**Crystals that contain magnesium: Poisson's ratio, Debye temperature and shear modulus**

The table below lists the Poisson's ratio, Debye temperature and shear modulus of 14 crystals that contain magnesium, all calculated with PET-OMat-S in UPET.

```
crystal             Poisson's ratio  elastic Debye temperature (K)  shear modulus (GPa)
Mg3Ag2Se4 (P-43m)              0.39                            187                   12
MgCd2Se2S (Cmc2_1)             0.35                            211                   16
MgCdSe2 (Pmc2_1)               0.34                            208                   16
MgHgSe2 (P-4m2)                0.34                            181                   15
MgTi4NiO8 (F-43m)              0.34                            537                   55
Mg5ZnSe5S (Pm)                 0.34                            258                   17
Mg3Zn2CdS6 (P3m1)              0.33                            315                   22
Mg2Zn2SeS3 (P3m1)              0.33                            310                   22
Sr7Mg (P-6m2)                  0.33                            121                    5
LiY2MgNi (Cmmm)                0.31                            244                   17
MgCo2Sn2S2 (C2/m)              0.27                            302                   34
Mg3CdTe2Se2 (Pmmm)             0.24                            284                   32
CaMgHN (C2)                    0.20                            629                   51
MgCrN2 (P6_3/mmc)              0.19                            972                  185
```

Of all the crystals listed, MgCrN2 has the highest shear modulus, 185 GPa, while Sr7Mg has the lowest, 5 GPa. There is a clear tendency here: where the shear modulus is higher, the Debye temperature is usually higher too. A departure from this is found for MgCo2Sn2S2 and Mg3Zn2CdS6. Although the shear modulus of MgCo2Sn2S2 is higher (34 GPa versus 22 GPa), its Debye temperature is lower (302 K versus 315 K).